# Computed minimum direct gaps of crystals of four elements

For 17 crystals of four elements, the table gives the minimum direct gaps as calculated with HSE06@PBE. The calculations were run in GPAW. These values were computed on structures that had already been relaxed with PBEsol. Unlike the other columns, the mean atomic mass was not calculated but taken from the formula. Some of these crystals exist only on paper, and calculations like these don't show which of them can actually be made.

```
crystal      structure  minimum direct gap (eV)  mean atomic mass (u)
CaZnHgTe3         P3m1                     1.17                   115
KAg2SbTe4        I-42m                     0.86                   111
AlGa3In2As6       P31m                     0.76                    76
MgZnIr4O8        F-43m                     2.30                    70
Al2Ga2SbAs3      P-4m2                     1.40                    67
BaSrNF             R3m                     2.68                    64
Rb2LaAgCl6       Fm-3m                     5.57                    63
Al8Sb4AsP3         R3m                     1.03                    54
Sr2ZrHfO6         P4mm                     5.73                    54
CdGe2SnN4           Cm                     1.68                    54
CaZn2SeS2         Imm2                     2.88                    52
TaSi2BiO8        I-4m2                     3.05                    48
BaNa4S2Cl2      P4/mmm                     3.45                    40
AgCNO              R3m                     3.25                    37
Na2NbSbO6          R-3                     4.75                    36
Zn4SiGeO8          I-4                     4.33                    35
CaMgC2N4          C2/m                     5.58                    18
```

The minimum direct gap and the mean atomic mass mostly move in opposite directions here: when the minimum direct gap is larger, the mean atomic mass tends to be lower. This does not hold for Rb2LaAgCl6 and TaSi2BiO8. Although Rb2LaAgCl6 has a larger minimum direct gap, 5.57 eV against 3.05 eV, its mean atomic mass of 63 u is higher than the 48 u of TaSi2BiO8.